I calculated volume per atom, band gap and density for 6 crystals that contain oxygen with PBEsol, using VASP. The results are collected in the table below.

```
crystal	structure	volume per atom (Å³)	band gap (eV)	density (g/cm³)
RbNaO2	Pmmn	17.293	1.75	3.372
BaTiAl2O6	P2_1/m	13.412	1.65	4.150
Y2O3	P-4m2	15.317	1.61	4.896
NaInFe4O8	F-43m	11.376	0.00	5.101
LaSc2BiO6	P-3m1	14.644	1.40	6.053
CoCuRh4O8	F-43m	10.765	0.00	7.295
```

As a rule, the density is lower where the band gap is larger, though not in every case. An exception is LaSc2BiO6: its band gap (1.40 eV) is larger than that of NaInFe4O8 (0.00 eV), yet its density (6.053 g/cm³) is higher than that of NaInFe4O8 (5.101 g/cm³).

Calculations of this kind say nothing about whether each of these crystals can be made, and some exist only on paper.